Calculations with PBE in CP2K gave the minimum direct gap, electron affinity and ionisation energy of 8 films that contain antimony, which the table reports. The geometries had been relaxed with r2SCAN before the present calculations.

| crystal | crystal structure | film | minimum direct gap (eV) | electron affinity (eV) | ionisation energy (eV) |
|---|---|---|---|---|---|
| YPtSb(110) | half-Heusler | 4.6 Å | 0.2 | 3.29 | 3.5 |
| AlGa2InSb4(11-20) | R3m | 11.0 Å | 0.6 | 3.95 | 4.5 |
| AlGaIn3Sb5(11-20) | R3m | 9.0 Å | 0.9 | 3.79 | 4.6 |
| Al3Ga3Sb2As4(010) | Cm | 18.8 Å | 0.7 | 4.08 | 4.7 |
| Ga4SbAsP2(11-20) | R3m | 10.2 Å | 0.8 | 4.09 | 4.8 |
| GaInSb2(100) | Pmn2_1 | 4.5 Å | 1.2 | 3.79 | 4.8 |
| CaMg2Sb2(10-11) | P-3m1 | 7.1 Å | 1.2 | 3.82 | 5.0 |
| Al3SbAs2(11-20) | P3m1 | 4.1 Å | 2.0 | 3.57 | 5.4 |

As a tendency, the crystals with the larger minimum direct gaps also have the higher ionisation energies. Compared with Al3Ga3Sb2As4(010), AlGaIn3Sb5(11-20) has a larger minimum direct gap (0.9 eV against 0.7 eV) but an ionisation energy that is lower (4.6 eV against 4.7 eV). This pair runs against the tendency. Of all entries, Al3SbAs2(11-20) has the largest minimum direct gap (2.0 eV) and YPtSb(110) the smallest minimum direct gap (0.2 eV).